**Calculated band gap, energy above the bulk, ionisation energy and electron affinity of sheets that contain hydrogen**

Calculated with r2SCAN+D3(BJ) in GPAW, the band gap, energy above the bulk, ionisation energy and electron affinity of 8 sheets that contain hydrogen are summarized in the following table.

| crystal | form | band gap (eV) | energy above the bulk (J/m²) | ionisation energy (eV) | electron affinity (eV) |
|---|---|---|---|---|---|
| CaH2O2 | 3 layers | 4.5 | 0.5 | 5.1 | 0.6 |
| ScHO2 | 2 layers | 5.0 | 0.9 | 5.6 | 0.7 |
| AlHO2 | single layer | 5.1 | 1.0 | 5.9 | 0.9 |
| MgCdH4O4 | single layer | 3.2 | 0.6 | 4.4 | 1.2 |
| ZnCdH4O4 | single layer | 2.9 | 0.6 | 4.3 | 1.5 |
| SnH4N2F2 | single layer | 4.3 | 0.5 | 6.3 | 1.9 |
| CdH2O2 | 4 layers | 2.4 | 0.6 | 4.5 | 2.1 |
| SiH | 3 layers | 2.3 | 0.2 | 5.3 | 2.9 |

Of all entries, AlHO2 has the largest band gap (5.1 eV) and SiH the smallest (2.3 eV). There is a clear tendency for the band gap to be smaller in crystals whose electron affinity is larger. One departure from this trend involves AlHO2 and CaH2O2: although the electron affinity of AlHO2 is larger (0.9 eV versus 0.6 eV), its band gap, 5.1 eV, is larger than that of CaH2O2, 4.5 eV. Of the crystals in the table, 3 contain cadmium. Their mean band gap is 2.8 eV, whereas that of the others is 4.2 eV.